# The maximum atomic spin moment, maximum shift of a host atom and defect formation energy of point defects in crystals that contain tungsten

This table collects calculated maximum atomic spin moment, maximum shift of a host atom and defect formation energy for 12 point defects in crystals that contain tungsten. The calculations were carried out in VASP 6.6.1 with rev-vdW-DF2.

```
crystal     crystal structure                                             defect  max. spin moment of an atom (μB)  max. shift of a host atom (Å)  defect formation energy (eV)
WMo3Te8                 P-6m2  Mo-on-Te antisite (site 3 of 4), cell of 36 atoms                              0.02                          0.171                           4.0
WMoTe3S                  P3m1                   S interstitial, cell of 25 atoms                              0.02                          0.323                           2.5
WMoTe2Se2                P3m1         Se vacancy (site 3 of 4), cell of 35 atoms                              0.03                          0.144                           3.3
WMoO6                    Amm2                   F interstitial, cell of 33 atoms                              0.38                          0.285                           1.6
WMoSeS3                   R3m                 W-on-Se antisite, cell of 24 atoms                              1.20                          0.091                           5.6
W2SeS3                   P3m1                 W-on-Se antisite, cell of 24 atoms                              1.24                          0.067                           5.7
WSeS                    P-6m2                  W-on-S antisite, cell of 24 atoms                              1.25                          0.094                           6.4
W2Mo2TeSe7                 Pm  Mo-on-Se antisite (site 2 of 7), cell of 24 atoms                              1.44                          0.125                           4.8
W3MoSe8                  Pmm2  Mo-on-Se antisite (site 1 of 4), cell of 24 atoms                              1.45                          0.098                           5.0
WMo3Se8                  Pmm2  Mo-on-Se antisite (site 1 of 4), cell of 24 atoms                              1.51                          0.071                           4.9
WMo3Se4S4                  Pm  Mo-on-Se antisite (site 2 of 4), cell of 24 atoms                              1.55                          0.128                           4.8
WMoS4                   P-6m2  Mo-on-S antisite (next to 3 Mo), cell of 24 atoms                              1.66                          0.066                           5.3
```

The mean maximum atomic spin moment is 0.38 μB for the 4 crystals that contain tellurium and 1.28 μB for all the others. In most cases a larger maximum shift of a host atom goes with a smaller maximum atomic spin moment. The Mo-on-Se antisite in WMo3Se4S4 and the W-on-Se antisite in W2SeS3 are a case where the tendency fails, since the Mo-on-Se antisite in WMo3Se4S4 has the larger maximum shift of a host atom (0.128 Å compared with 0.067 Å) but a maximum atomic spin moment that is larger (1.55 μB compared with 1.24 μB). In these results the defects are neutral, and the energies correspond to atoms being exchanged with the pure elements.